This table collects calculated values for 9 crystals that contain lithium. The properties shown are density, Young's modulus, Poisson's ratio and Grüneisen parameter, and every value comes from PET-OMAD-S calculations in UPET.

```
crystal	structure	density (g/cm³)	Young's modulus (GPa)	Poisson's ratio	Grüneisen parameter at 300 K
NaLi7Se4	P-43m	2.9	52.3	0.230	1.229
Li4MgZn3As4	P-43m	4.3	94.4	0.208	1.234
LiScPd2	P4/mmm	7.3	113.2	0.317	1.710
LiMg2Ag3	P-3m1	6.2	51.7	0.357	1.994
Na3LiTe2	Pn-3m	3.1	22.2	0.323	2.128
Li4Al4Si3Ge	P-43m	2.4	117.4	0.193	1.154
Li8SeS3	Pm-3m	2.0	70.8	0.194	1.360
Li2Al2SiGe	P-4m2	2.7	113.3	0.190	1.187
NaLi2Y3S6	C2/m	3.3	71.7	0.236	2.052
```

As a rule, crystals with a higher Poisson's ratio also have a larger Grüneisen parameter, though the rule does not hold in every case. We can see an exception when we compare NaLi7Se4 with Li8SeS3. NaLi7Se4 has the higher Poisson's ratio (0.230 against 0.194), and yet its Grüneisen parameter of 1.229 is smaller than the 1.360 of Li8SeS3. For LiScPd2 the Poisson's ratio is 0.317, and for Na3LiTe2 it is 0.323, which is very close. The Grüneisen parameter of the two is not close at all: 1.710 compared with 2.128.